**Crystals of two elements: Debye temperature, net spin moment per atom and Poisson's ratio**

The table lists the Debye temperature, net spin moment per atom and Poisson's ratio of 6 crystals of two elements, calculated with r2SCAN in the unnamed plane-wave code.

```
crystal,structure,elastic Debye temperature (K),net moment per atom (μB),Poisson's ratio
Gd2C,R-3m,216.9,5.2,0.2702
VPt3,Cu3Au type,349.1,0.3,0.2960
TaCo5,C2/m,404.8,1.1,0.3182
FeCo,CsCl type,549.2,2.4,0.2524
VO2,fluorite,702.0,0.3,0.3394
CrN,I4/mmm,889.3,0.0,0.2118
```

Of all entries, Gd2C has the largest net spin moment per atom, at 5.2 μB, and CrN the smallest, at 0.0 μB. Broadly, a higher Debye temperature goes with a smaller net spin moment per atom in this set. Compare FeCo and VPt3: FeCo has the higher Debye temperature, 549.2 K against 349.1 K, yet its net spin moment per atom of 2.4 μB is larger than the 0.3 μB found for VPt3.